This table contains 10 crystals of space group P2/m. Their mean nearest-neighbour distance and lattice parameter b were computed in ABINIT with PBE.

```
crystal    mean nearest-neighbour distance (Å)  b (Å)
ZrNb5                                   2.8424  4.677
HfNb5                                   2.8457  4.674
TiNb5                                   2.8188  4.626
NbWMo2                                  2.7609  4.508
HfTiMo2                                 2.7228  4.392
Ca4SnPbO8                               2.2170  3.360
YSc2AlN4                                2.2289  3.208
YAlGa2N4                                2.0820  3.185
YScAlGaN4                               2.0877  3.182
AlInCu2O4                               1.9079  3.101
```

Where the mean nearest-neighbour distance is larger, the lattice parameter b is mostly larger too. One exception is given by HfNb5, whose mean nearest-neighbour distance (2.8457 Å) is larger than that of ZrNb5 (2.8424 Å) while its lattice parameter b (4.674 Å) is smaller than that of ZrNb5 (4.677 Å). The mean nearest-neighbour distance ranges from 1.9079 Å for AlInCu2O4 to 2.8457 Å for HfNb5. The mean nearest-neighbour distance is seen to rise at every step of the series TiNb5 2.8188 Å, ZrNb5 2.8424 Å, HfNb5 2.8457 Å, in which a single element is replaced by the next one down its group.